Below are 13 crystals that contain indium. Their densities of states near the Fermi level come from WC calculations run in SIESTA. The crystal structures were relaxed beforehand with PBEsol, a different method from the one used for these values. The column for mean atomic mass is taken from the formula alone.

```
crystal      structure  mean atomic mass (u)  DOS within 0.2 eV of the Fermi level (states/eV per atom)
GaInSb2            R3m                107.02                                                       0.02
GaIn2SbAs2        P3m1                 95.16                                                       0.06
AlInAsN            R3m                 57.68                                                       0.10
InAgAu2          F-43m                154.16                                                       0.27
In2CuAu3          P4mm                147.35                                                       0.30
Al3InCu2          Fmm2                 53.81                                                       0.35
In2AuSb2           P-1                134.03                                                       0.39
In4Au           I4_1/a                131.25                                                       0.41
SrIn2Pt           Cmcm                128.09                                                       0.42
Nb2InC        P6_3/mmc                 78.16                                                       0.44
ScIn3       Cu3Au type                 97.35                                                       0.49
YInFe2O6           R32                 41.14                                                       0.52
In2Au3Sb5          R3m                142.94                                                       0.58
```

In this table the density of states near the Fermi level and the mean atomic mass show no clear relation. Calculations of this kind do not show whether all of these crystals can be made. Some of them exist only on paper.